**Distance to the site's neighbours and maximum atomic spin moment of germanium-doped crystals that contain antimony**

Distance to the site's neighbours and maximum atomic spin moment, calculated with PBEsol in VASP 6.6.1, for 6 germanium-doped crystals that contain antimony. Values are below.

| crystal | crystal structure | defect | mean distance to neighbours (Å) | max. spin moment of an atom (μB) |
|---|---|---|---|---|
| BSb | – | Ge-doped, sheet, cell of 32 atoms | 2.645 | 0.095 |
| MnNiSb | half-Heusler | Ge-doped, cell of 24 atoms | 2.447 | 3.615 |
| Na3SbO4 | P-43n | Ge-doped, cell of 32 atoms | 1.774 | 0.180 |
| NiSb2O4 | P4_2/mbc | Ge-doped, cell of 28 atoms | 1.922 | 1.343 |
| MnCuSb | I-4m2 | Ge-doped, cell of 24 atoms | 2.499 | 3.809 |
| Na3Sb | P6_3/mmc | Ge-doped, cell of 24 atoms | 3.253 | 0.211 |

No clear link between distance to the site's neighbours and maximum atomic spin moment in this table. The maximum atomic spin moment of Ge-doped MnCuSb is the largest here, 3.809 μB. That of Ge-doped BSb is the smallest, 0.095 μB.